SIESTA 5.4.2 calculations with WC gave the minimum optical phonon frequency, lattice parameter a, band gap and effective electron mass of the 8 crystals with the cubic perovskite structure tabulated below.

```
crystal	min. optical phonon at Γ (cm⁻¹)	a (Å)	band gap (eV)	electron mass (mₑ)
CsSrF3	-27.87	4.74	6.40	0.45
CsCaF3	94.46	4.47	7.21	0.44
CsCdF3	76.14	4.43	3.30	0.39
SrZrO3	-57.71	4.14	3.21	0.48
SrHfO3	18.26	4.10	3.64	0.46
CaZrO3	-173.58	4.10	3.21	0.49
CaSnO3	-154.58	4.05	1.15	0.18
LaAlO3	157.35	3.78	3.42	0.53
```

Where the band gap is larger, the minimum optical phonon frequency is mostly higher as well. CsSrF3 and CsCdF3 run against the tendency. CsSrF3 has the larger band gap, 6.40 eV against 3.30 eV, yet the lower minimum optical phonon frequency, −27.87 cm⁻¹ against 76.14 cm⁻¹. Mean minimum optical phonon frequency: −77.90 cm⁻¹ for the 3 crystals that contain calcium, 33.23 cm⁻¹ for the rest.

Measured band gaps are usually larger than those calculated with WC. A negative phonon frequency in the table represents an imaginary mode, so the structure is unstable in its present form.